Calculations with HSE06 in the unnamed code supply the minimum direct gaps of 6 crystals of space group C2/m, and the table collects the results. It should be kept in mind that the geometries come from a prior relaxation with PBE+D3(BJ). Unlike the other columns, the mean atomic mass is not computed from the calculations. It is fixed by the formula alone.

```
crystal,minimum direct gap (eV),mean atomic mass (u)
Zr3Se4S2,1.719,72.63
Sn3Se4S2,1.678,81.79
CuAsBr4,1.510,76.35
Sb2S3,1.435,67.94
Ti2Cd2P3Cl3,1.348,51.98
Zr2Cd2P3Cl3,1.502,60.65
```

The two ends of the table in minimum direct gap are Zr3Se4S2, with 1.719 eV, and Ti2Cd2P3Cl3, with 1.348 eV, the former having the largest minimum direct gap and the latter the smallest minimum direct gap. On the whole, the minimum direct gap and the mean atomic mass rise together: where the minimum direct gap is larger, the mean atomic mass is mostly higher too, with some exceptions. Compare Zr3Se4S2 with Sn3Se4S2: Zr3Se4S2 has the larger minimum direct gap, 1.719 eV against 1.678 eV, while its mean atomic mass of 72.63 u is lower than the 81.79 u of Sn3Se4S2. A mean minimum direct gap of 1.611 eV is found for the 3 crystals that contain sulfur, against 1.453 eV for all the rest.